For 9 crystals that contain gallium, the elastic constant C12 and Poisson's ratio given here were calculated with PBEsol, using Quantum ESPRESSO 7.5. Unlike the other columns, the mean atomic mass is obtained from the formula alone and not from the calculations.

| crystal | structure | C12 (GPa) | mean atomic mass (u) | Poisson's ratio |
|---|---|---|---|---|
| Sc3GaPb | Pm-3m | 8 | 82 | 0.24 |
| BaGaSnH | P3m1 | 23 | 82 | 0.19 |
| Sc2AlGa3N6 | P31m | 134 | 34 | 0.32 |
| ScGaN2 | P-4m2 | 70 | 36 | 0.36 |
| AlGa2SbAs2 | P3m1 | 40 | 73 | 0.26 |
| GaP | wurtzite | 54 | 50 | 0.24 |
| ScGaIn2N4 | R-3m | 139 | 50 | 0.27 |
| Al2GaAsN2 | I-4m2 | 90 | 38 | 0.31 |
| GaCuTe2 | I-42d | 47 | 97 | 0.30 |

Of all entries, the elastic constant C12 is highest for ScGaIn2N4 and lowest for Sc3GaPb, the values being 139 GPa and 8 GPa respectively. Crystals with a higher mean atomic mass tend, on the whole, to have a lower elastic constant C12. ScGaIn2N4 and ScGaN2 illustrate that the relation is not strict: ScGaIn2N4 has the higher mean atomic mass of the two (50 u against 36 u), yet the higher elastic constant C12 (139 GPa against 70 GPa). Averaged over the 4 crystals that contain nitrogen, the elastic constant C12 is 108 GPa. For the others it is 34 GPa.